For this exercise we calculated the mean nearest-neighbour distance and density of states near the Fermi level of 7 films that contain silicon with rev-vdW-DF2, using CP2K 2026.2, and collected the results in the table.

```json
[
  {"crystal": "Nb3V2W3Si6Ge4(100)", "crystal structure": "–", "film": "12 Å, V at the surface", "mean nearest-neighbour distance (Å)": 2.631, "DOS within 0.2 eV of the Fermi level (states/eV per atom)": 0.657},
  {"crystal": "Pt2Si(101)", "crystal structure": "I4/mmm", "film": "6.6 Å", "mean nearest-neighbour distance (Å)": 2.418, "DOS within 0.2 eV of the Fermi level (states/eV per atom)": 0.230},
  {"crystal": "WSi2(001)", "crystal structure": "I4/mmm", "film": "7.8 Å", "mean nearest-neighbour distance (Å)": 2.572, "DOS within 0.2 eV of the Fermi level (states/eV per atom)": 0.617},
  {"crystal": "NiSi2P3(010)", "crystal structure": "–", "film": "11 Å, P at the surface", "mean nearest-neighbour distance (Å)": 2.247, "DOS within 0.2 eV of the Fermi level (states/eV per atom)": 0.415},
  {"crystal": "Ti2SiGe(010)", "crystal structure": "–", "film": "7 Å, Ge at the surface", "mean nearest-neighbour distance (Å)": 2.642, "DOS within 0.2 eV of the Fermi level (states/eV per atom)": 0.813},
  {"crystal": "NiSi2SbP2(010)", "crystal structure": "–", "film": "11 Å, Sb at the surface", "mean nearest-neighbour distance (Å)": 2.332, "DOS within 0.2 eV of the Fermi level (states/eV per atom)": 0.427},
  {"crystal": "MoSi2(001)", "crystal structure": "–", "film": "8 Å, Si at the surface", "mean nearest-neighbour distance (Å)": 2.572, "DOS within 0.2 eV of the Fermi level (states/eV per atom)": 0.519}
]
```

The mean nearest-neighbour distance ranges from 2.247 Å for NiSi2P3(010) to 2.642 Å for Ti2SiGe(010). In most cases, the crystal with the higher density of states near the Fermi level also has the larger mean nearest-neighbour distance. Compare NiSi2P3(010) with Pt2Si(101). Although NiSi2P3(010) has the higher density of states near the Fermi level of the two (0.415 states/eV per atom against 0.230 states/eV per atom), its mean nearest-neighbour distance of 2.247 Å is smaller than the 2.418 Å of Pt2Si(101).